For 8 films that contain oxygen the table gives ionisation energy, band gap and electron affinity, each value calculated at the WC level with GPAW. All crystal structures had been relaxed with PBE before these calculations were run.

```
crystal	crystal structure	film	ionisation energy (eV)	band gap (eV)	electron affinity (eV)
GeO2(010)	Pbcn	13.5 Å	7.623	1.120	6.50
TiO2(100)	rutile	4.6 Å	7.990	3.082	4.91
Ge2N2O(010)	Cmc2_1	8.8 Å	6.519	1.700	4.82
TeO2(001)	P2_12_12_1	17.6 Å	6.966	2.939	4.03
MgZnO2(11-20)	R3m	4.9 Å	5.545	2.024	3.52
TaAlO4(001)	C2/m	12.4 Å	6.897	3.822	3.08
TaNO(010)	P2_1/c	5.1 Å	3.338	0.750	2.59
LiAlO2(001)	P4_12_12	6.3 Å	6.338	3.822	2.52
```

There is a tendency here: where the electron affinity is larger, the ionisation energy is usually higher too. Compare GeO2(010) with TiO2(100). The electron affinity is larger for GeO2(010) (6.50 eV against 4.91 eV), but the ionisation energy of GeO2(010) is lower (7.623 eV against 7.990 eV).